Computed band gap, ionisation energy and electron affinity for a set of films with (10-10) faces

Table 1 gives calculated values of band gap, ionisation energy and electron affinity for 12 films with (10-10) faces. The calculations used PBE and were run in Quantum ESPRESSO.

```
crystal               crystal structure                     film  band gap (eV)  ionisation energy (eV)  electron affinity (eV)
CdS(10-10)                       P6_3mc                    3.6 Å          1.813                     5.8                     3.9
LiI(10-10)                     wurtzite                    4.0 Å          4.755                     6.6                     1.9
AlGa5N6(10-10)                     P31m                    4.8 Å          1.306                     5.5                     4.2
Al3In3Sb2AsP3(10-10)               P31m                   18.9 Å          0.416                     4.4                     4.0
Zn3TeSe2(10-10)                       –  10 Å, Te at the surface          1.087                     4.9                     3.8
GeC(10-10)                     wurtzite         16.9 Å, H-capped          2.497                     4.3                     1.8
Sc2AlN3(10-10)                    P-3m1                   13.4 Å          0.880                     3.9                     3.0
GaP(10-10)                     wurtzite                   10.1 Å          1.472                     5.3                     3.8
SiO2(10-10)                         R32                    4.6 Å          3.679                     7.1                     3.4
Rb2SnF6(10-10)                    P-3m1                   21.4 Å          5.229                     7.4                     2.2
In2SbAs(10-10)                        –   8 Å, Sb at the surface          0.273                     4.2                     4.0
SiC(10-10)                     wurtzite         16.1 Å, H-capped          2.555                     4.9                     2.4
```

Where the ionisation energy is higher, the band gap is usually larger as well. The trend does not hold for AlGa5N6(10-10) relative to GeC(10-10). The ionisation energy is higher for AlGa5N6(10-10) (5.5 eV) than for GeC(10-10) (4.3 eV). The band gap of AlGa5N6(10-10) (1.306 eV) is nonetheless smaller than that of GeC(10-10) (2.497 eV). Crystals that contain aluminium number 3 in this table. Their mean band gap is 0.867 eV, compared with 2.596 eV for the others.